A table of shear modulus and Debye temperature for crystals of space group Cmcm

Below are 15 crystals of space group Cmcm with their shear modulus and Debye temperature, each calculated with PET-OMat-S using UPET 0.3.1.

```
crystal	shear modulus (GPa)	elastic Debye temperature (K)
Na9Pb4	6.9	134
K4Sb3	8.9	165
ThIr	31.0	169
ThGa	35.6	216
CoHSe2	23.0	271
Zr3BiN	43.0	279
VCo2SiGe	32.9	314
Zr3Te2Se	54.0	316
ScZrHf2N	62.0	327
Li2Mg	8.1	342
Nb3GeN	85.3	438
Co3SiGe	75.2	456
NiB	105.5	638
YSc3InN5	117.2	660
Si3C	78.5	727
```

The shear modulus is highest for YSc3InN5, with 117.2 GPa, and lowest for Na9Pb4, with 6.9 GPa. Crystals with a higher Debye temperature mostly have a higher shear modulus as well, though the trend is not strict. One exception is Li2Mg, with a Debye temperature of 342 K and a shear modulus of 8.1 GPa, compared with ThGa, with a Debye temperature of 216 K and a shear modulus of 35.6 GPa. Its Debye temperature is higher, but its shear modulus is lower. Taking only the 4 crystals that contain nitrogen, the mean shear modulus is 76.9 GPa. The remaining crystals average 41.8 GPa.